My calculations with r2SCAN in GPAW gave the band gaps of the 10 crystals of space group I-42d shown in the table. The crystal structures used here had already been relaxed with PBEsol. I did not calculate the mean atomic mass, since it can be worked out from the chemical formula alone.

```
crystal	band gap (eV)	mean atomic mass (u)
Si2GeN4	3.901	26.4
HfSi2N4	3.630	41.5
MgSiAs2	1.476	50.6
CuInS2	0.369	60.6
AlCuSe2	1.506	62.1
LiAlTe2	2.714	72.3
LiGaTe2	2.045	83.0
ZnSnAs2	0.361	83.5
GaCuTe2	0.790	97.1
TlCuSe2	0.000	106.5
```

I found the largest band gap for Si2GeN4, at 3.901 eV, while the smallest belongs to TlCuSe2, at 0.000 eV. There is a rough trend in the table. The crystals with a larger band gap usually have a lower mean atomic mass. For LiAlTe2 and MgSiAs2, the relation is reversed. The band gap of LiAlTe2 is larger (2.714 eV against 1.476 eV), but its mean atomic mass is higher (72.3 u against 50.6 u). If I only take the 3 crystals that contain silicon, the mean band gap is 3.002 eV. The other crystals give a mean of 1.112 eV.